Below you find the electron affinity and effective electron mass for 12 sheets that contain sulfur. The numbers are calculated values. We used LDA in SIESTA.

| crystal | form | electron affinity (eV) | electron mass (mₑ) |
|---|---|---|---|
| GeS | single layer | 3.513 | 0.15 |
| Ga2SeS | 2 layers | 3.884 | 0.16 |
| Ga6Se5S | single layer | 3.699 | 0.18 |
| In4Te2SeS | single layer | 4.367 | 0.19 |
| In2SeS | single layer | 3.755 | 0.20 |
| SiS2 | 2 layers | 5.077 | 0.26 |
| HfS2 | single layer | 5.411 | 0.38 |
| ZrS2 | 2 layers | 5.526 | 0.44 |
| Cu2WS4 | 2 layers | 4.371 | 0.59 |
| TiSn2S6 | 2 layers | 6.083 | 0.59 |
| ZrSn2S6 | 2 layers | 6.007 | 0.81 |
| PtSnSe2S2 | 2 layers | 4.984 | 1.28 |

Of all crystals here, TiSn2S6 has the largest electron affinity: 6.083 eV. GeS has the smallest electron affinity: 3.513 eV. Compare the electron affinity with the effective electron mass. On the whole, a larger electron affinity comes with a larger effective electron mass. Compare ZrS2 with PtSnSe2S2. The electron affinity is 5.526 eV for ZrS2 and 4.984 eV for PtSnSe2S2. By the tendency, you would expect the opposite of what we find: the effective electron mass of ZrS2 is smaller, 0.44 mₑ against 1.28 mₑ. Among the crystals that contain tin, 3 in all, the mean electron affinity is 5.691 eV. Among the others it is 4.400 eV.